For this exercise, 8 crystals of space group R3m that contain oxygen were calculated with r2SCAN in the unnamed plane-wave code, and the table gives their band gap and density.

```
crystal    band gap (eV)  density (g/cm³)
BaTa3O6              0.0            10.36
SnPbO3               2.0             8.99
ZrHf2SiO8            2.9             8.26
Ba3TaNbO8            5.3             5.95
BaSrZr2O6            3.8             5.73
BaMgTi2O6            3.0             4.68
Sc2O3                3.5             3.74
LiHO                 5.6             1.74
```

In this set, no crystal has a density above that of BaTa3O6 (10.36 g/cm³), and none has one below that of LiHO (1.74 g/cm³). If we order the crystals by density, the band gap mostly falls along the list. Check Ba3TaNbO8 and BaMgTi2O6 for yourself. Ba3TaNbO8 has the higher density (5.95 g/cm³, against 4.68 g/cm³ for BaMgTi2O6), yet its band gap (5.3 eV) is larger than that of BaMgTi2O6 (3.0 eV). Keep in mind that these calculations cannot show whether every crystal listed can actually be made, and some are known only on paper.